We calculated Debye temperature and elastic constant C12 for 7 crystals that contain platinum. The method was optB88-vdW, and the program was CP2K 2026.2. Unlike the other columns, the mean atomic mass follows from the formula and was not calculated.

```
crystal             elastic Debye temperature (K)  C12 (GPa)  mean atomic mass (u)
Cs2PtI6 (Fm-3m)                            110.19         11                 135.8
Rb2PtH4 (I4/mmm)                           164.81         11                  52.9
K2PtH4 (I4/mmm)                            199.96         12                  39.6
Pt2NCl (P-4m2)                             230.18         64                 109.9
ScPt (CsCl type)                           252.65        123                 120.0
ScPt3 (Cu3Au type)                         315.97        156                 157.5
PtP2 (Pa-3)                                477.71         59                  85.7
```

As a tendency, a higher Debye temperature goes with a higher elastic constant C12. PtP2 and ScPt go against the tendency. The Debye temperature is higher for PtP2, at 477.71 K against 252.65 K. Its elastic constant C12 is still lower, at 59 GPa against 123 GPa.